Using GPAW with GLLB-SC, minimum direct gaps were calculated for 10 crystals that contain tungsten. The table gives the results. All calculations start from structures relaxed with rVV10. Mean atomic mass follows from the chemical formula alone and is given for comparison.

```
crystal	structure	mean atomic mass (u)	minimum direct gap (eV)
WMoTe3S	P3m1	116	0.797
WMoTe4	P-6m2	132	1.125
WTe2	P6_3/mmc	146	1.206
WMoTe4	Pmma	132	1.222
WTe2	R3m	146	1.348
WTeSe	P-3m1	130	1.457
WMoSe4	P-6m2	99	1.528
WMoS4	P-6m2	68	1.663
WSe2	P6_3/mmc	114	1.786
W2MoS6	Cm	73	1.985
```

At 1.985 eV, the minimum direct gap of W2MoS6 is the largest in the set, while WMoTe3S sits at the bottom with 0.797 eV. The mean atomic mass mostly runs against the minimum direct gap here, with some exceptions. Not every pair fits. WTe2 (R3m) has 1.348 eV for the minimum direct gap and WMoTe3S has 0.797 eV, but the mean atomic mass of WTe2 (R3m) (146 u) is higher than that of WMoTe3S (116 u). The minimum direct gap drops steadily down the group in WMoS4 1.663 eV, WMoSe4 1.528 eV, WMoTe4 (P-6m2) 1.125 eV.